Formation energy, volume per atom and density across crystals of space group R3m

For 8 crystals of space group R3m, I ran PBEsol calculations in VASP 6.6.1 and collected the formation energy, volume per atom and density in the table below. The mean atomic mass follows from the formula alone and was not computed.

```
crystal     formation energy (eV/atom)  volume per atom (Å³)  mean atomic mass (u)  density (g/cm³)
TiTaNb2Ru8                     -0.0528                 15.06                101.93             11.2
AsTe3                           0.0937                 27.48                114.43              6.9
Fe2AsBr                         0.2303                 16.55                 66.63              6.7
ZnGeN2                         -0.1524                 11.52                 41.51              6.0
GaIn3As4                       -0.2058                 26.87                 89.23              5.5
YInB2N4                         0.2102                 11.11                 35.17              5.3
SbAs4P3                         0.0924                 20.80                 64.30              5.1
AsP                             0.0337                 18.36                 52.95              4.8
```

The extremes of the volume per atom are AsTe3 at 27.48 Å³ and YInB2N4 at 11.11 Å³. There is a tendency for the volume per atom to be larger where the mean atomic mass is higher. The trend breaks for TiTaNb2Ru8 and SbAs4P3. Although TiTaNb2Ru8 has the higher mean atomic mass of the two (101.93 u and 64.30 u), its volume per atom is smaller, at 15.06 Å³ against 20.80 Å³. Averaged over the 5 entries that contain arsenic, the volume per atom is 22.01 Å³. The remaining crystals average 12.56 Å³.